The table lists minimum direct gap and effective electron mass for 19 crystals of three elements, calculated with GLLB-SC in GPAW. All structures used here come from a prior relaxation with r2SCAN. Mean atomic masses are listed for reference. They follow from the formula alone.

```
crystal                   mean atomic mass (u)  minimum direct gap (eV)  electron mass (mₑ)
K3Cu3As2 (R-3m)                           57.2                      3.0                 0.5
Mg2PCl (P-6m2)                            28.8                      3.4                 0.4
HfPN3 (Amm2)                              50.3                      2.4                 0.5
Ca2MgS3 (P-3m1)                           33.4                      5.5                 0.5
Ge3SnO8 (C2/m)                            38.7                      3.2                 0.3
Ga4GeO8 (C2/m)                            36.9                      4.6                 0.3
Si3GeO8 (C2/m)                            23.7                      6.6                 0.5
TiSn3S8 (R-3m)                            55.0                      1.5                 0.6
SrGa2Se4 (Cccm)                           77.6                      3.3                 0.4
KCdF3 (cubic perovskite)                  41.7                      8.0                 0.5
Si2GeO6 (C222)                            25.0                      8.2                 0.6
K3InF6 (Fm-3m)                            34.6                     10.2                 0.8
Ag2CO3 (P2_1/m)                           46.0                      2.1                 0.7
SiGeO4 (Cmmm)                             27.5                      5.5                 0.4
Sc2TeS2 (Immm)                            56.3                      2.4                 0.7
CaCN2 (R-3m)                              20.0                      7.4                 0.6
B2SbAs (R3m)                              54.6                      1.6                 0.3
SrCa2As2 (P-3m1)                          63.5                      3.3                 0.8
Mg2TeS (P4/mmm)                           52.1                      3.0                 0.3
```

In most pairs, the crystal with the larger minimum direct gap has the lower mean atomic mass. Compare SrGa2Se4 with Ag2CO3. With 3.3 eV, SrGa2Se4 has a larger minimum direct gap than Ag2CO3 (2.1 eV), and still its mean atomic mass of 77.6 u is higher than that of Ag2CO3, which is 46.0 u. We find a further exception in KCdF3 and Mg2PCl. Here KCdF3 has the larger minimum direct gap, 8.0 eV versus 3.4 eV, while its mean atomic mass of 41.7 u is higher than the value of 28.8 u for Mg2PCl. The 3 crystals that contain potassium have a mean minimum direct gap of 7.1 eV. The others average 4.0 eV. No crystal here exceeds the minimum direct gap of K3InF6, which is 10.2 eV, and none falls below that of TiSn3S8, which is 1.5 eV.